**Calculated Fermi velocity and density of states near the Fermi level for crystals of three elements**

The Fermi velocity and density of states near the Fermi level below were calculated for 9 crystals of three elements with PBEsol, using FLEUR. Relaxation of the structures was done earlier with PBE, not with the method used here. Unlike the other columns, the mean atomic mass is taken from the formula.

<table>
<tr><th>crystal</th><th>mean Fermi velocity (×10⁵ m/s)</th><th>mean atomic mass (u)</th><th>DOS within 0.2 eV of the Fermi level (states/eV per atom)</th></tr>
<tr><td>LiInO (P4/mmm)</td><td>7.49</td><td>45.9</td><td>0.2</td></tr>
<tr><td>Zn2TeSe (P-6m2)</td><td>5.18</td><td>84.3</td><td>0.2</td></tr>
<tr><td>CdCoO2 (P4/mmm)</td><td>1.02</td><td>50.8</td><td>1.1</td></tr>
<tr><td>ZrTiSi2 (Pmmm)</td><td>4.32</td><td>48.8</td><td>0.5</td></tr>
<tr><td>TiTaCu2 (Heusler)</td><td>1.94</td><td>89.0</td><td>1.2</td></tr>
<tr><td>TiTaCo2 (Pmm2)</td><td>2.62</td><td>86.7</td><td>1.0</td></tr>
<tr><td>MnCo2Si (Heusler)</td><td>5.05</td><td>50.2</td><td>0.3</td></tr>
<tr><td>VWAs2 (P-3m1)</td><td>3.52</td><td>96.2</td><td>0.6</td></tr>
<tr><td>NbRuN2 (P4/mmm)</td><td>3.94</td><td>55.5</td><td>0.6</td></tr>
</table>

The Fermi velocity ranges from 1.02 ×10⁵ m/s for CdCoO2 to 7.49 ×10⁵ m/s for LiInO. In most cases, a crystal with a higher Fermi velocity has a lower density of states near the Fermi level. One exception is TiTaCu2 compared with CdCoO2: a higher Fermi velocity (1.94 ×10⁵ m/s against 1.02 ×10⁵ m/s), but a higher density of states near the Fermi level (1.2 states/eV per atom against 1.1 states/eV per atom).